The following table gives calculated elastic constant C44, minimum optical phonon frequency, basal-plane Drude plasma energy and c-axis product of resistivity and mean free path for 6 crystals of space group R3m. The calculations used r2SCAN as implemented in the unnamed plane-wave code.

\begin{tabular}{lrrrr}
\hline
crystal & C44 (GPa) & min. optical phonon at Γ (cm⁻¹) & basal-plane Drude plasma energy (eV) & c-axis product of resistivity and mean free path (×10⁻¹⁶ Ω m²) \\
\hline
TaNbMoC2 & 138.17 & 106 & 5.34 & 7.41 \\
NbVCS & 95.99 & 200 & 4.53 & 26.84 \\
HfVWC2 & 145.35 & 101 & 4.21 & 15.67 \\
WMoGe & 40.70 & 93 & 4.15 & 16.46 \\
ZrNbMoC2 & 99.75 & 126 & 3.98 & 19.26 \\
HfVMoC2 & 120.71 & 113 & 3.96 & 18.24 \\
\hline
\end{tabular}

The c-axis product of resistivity and mean free path and the minimum optical phonon frequency tend to rise together in this table. WMoGe has a larger c-axis product of resistivity and mean free path than TaNbMoC2 (16.46 ×10⁻¹⁶ Ω m² against 7.41 ×10⁻¹⁶ Ω m²), yet its minimum optical phonon frequency is lower, at 93 cm⁻¹ against 106 cm⁻¹. Among the crystals listed, NbVCS has the highest minimum optical phonon frequency, at 200 cm⁻¹, and WMoGe the lowest minimum optical phonon frequency, at 93 cm⁻¹. The 3 crystals that contain niobium have a mean minimum optical phonon frequency of 144 cm⁻¹. For the others, the mean is 102 cm⁻¹. Calculations of this kind do not establish whether all of these crystals can be synthesized, and some of them exist only as theoretical structures.